We calculated the maximum zone-centre phonon frequency without LO shift and Debye temperature of 11 crystals of space group P2/m with PET-OMAD-S, using UPET, and collected the results in the table.

```
crystal     max. phonon at Γ, no LO shift (cm⁻¹)  elastic Debye temperature (K)
Sn3TeSe2                                     147                         203.82
GePb3                                        161                          97.07
TaW6Mo                                       225                         322.57
NbWMo2                                       250                         354.31
TiNbMo4                                      269                         372.14
BaCaMg4As4                                   297                         328.38
NbW3Si8                                      401                         574.09
TaW3Si8                                      405                         551.57
VW3Si8                                       423                         599.53
NaScZn4N4                                    581                         549.53
TaNbN2                                       631                         498.46
```

Where the Debye temperature is higher, the maximum zone-centre phonon frequency without LO shift is usually higher too. Not every pair follows this. For NbW3Si8 and TaNbN2 the Debye temperature is 574.09 K and 498.46 K, and the maximum zone-centre phonon frequency without LO shift is 401 cm⁻¹ and 631 cm⁻¹, so NbW3Si8 has the higher Debye temperature but the lower maximum zone-centre phonon frequency without LO shift.